# Computed electron affinity, mean nearest-neighbour distance, ionisation energy and surface energy for films that contain germanium

We tabulate the electron affinity, mean nearest-neighbour distance, ionisation energy and surface energy for 17 films that contain germanium. Every entry was calculated. The method is PBE, and the program is VASP.

```
crystal            crystal structure    film  electron affinity (eV)  mean nearest-neighbour distance (Å)  ionisation energy (eV)  surface energy (J/m²)
GeSnO4(010)                     Cmmm  13.3 Å                   6.595                                 1.96                     7.4                  0.916
GeO2(010)                       Pbcn  10.8 Å                   6.441                                 1.86                     7.7                  1.217
TiGeO4(100)                     Cmmm   9.7 Å                   6.425                                 1.88                     7.4                  0.583
SiGeO4(100)                  P-42_1m   8.7 Å                   5.584                                 1.78                     8.4                  0.838
Al4GeO8(001)                    C2/m  15.2 Å                   4.686                                 1.80                     6.6                  1.409
Si4GePb(11-20)                  P3m1   8.1 Å                   4.640                                 2.41                     4.8                  0.843
Si2GeSnC2(010)                    Cm   7.0 Å                   4.460                                 1.98                     4.7                  1.127
TiGe2O6(001)                      C2  17.6 Å                   4.223                                 1.77                     8.1                  0.428
GeSnTeSe(11-20)                  R3m   6.4 Å                   4.174                                 2.67                     4.7                  0.310
Sc2GeTe4(100)                  I-4m2   8.9 Å                   4.160                                 2.82                     4.8                  0.247
TiPtSiGe(100)                 Pmn2_1   3.7 Å                   4.059                                 2.43                     4.1                  1.246
Ge2SnTe2Se(11-20)               P3m1   4.2 Å                   3.933                                 2.73                     4.8                  0.167
ZrGeTe4(110)                  Cmc2_1   3.8 Å                   3.828                                 2.70                     5.0                  0.311
GeSnSb2Te5(010)                   Cm   6.2 Å                   3.744                                 2.81                     4.5                  0.081
MgGeN2(010)                   Pna2_1   6.7 Å                   3.481                                 1.87                     5.4                  1.608
Mg2Ge(111)              antifluorite  14.8 Å                   2.847                                 2.75                     3.3                  0.567
HfGeN2O(010)                      Cc  12.5 Å                   2.820                                 1.83                     4.6                  1.354
```

Crystals with a larger electron affinity mostly have a higher ionisation energy as well. This is a tendency, not a strict rule. Compare Si2GeSnC2(010) with MgGeN2(010). The electron affinity is larger for Si2GeSnC2(010), at 4.460 eV against 3.481 eV. The ionisation energy of Si2GeSnC2(010), 4.7 eV, is nevertheless lower than that of MgGeN2(010), 5.4 eV.

GeSnTeSe(11-20) and ZrGeTe4(110) are also an exception. GeSnTeSe(11-20) has the larger electron affinity, with 4.174 eV against 3.828 eV. Yet its ionisation energy is lower, with 4.7 eV against 5.0 eV. Among the crystals here, 7 contain oxygen. For these, the ionisation energy averages 7.2 eV. For all others it averages 4.6 eV.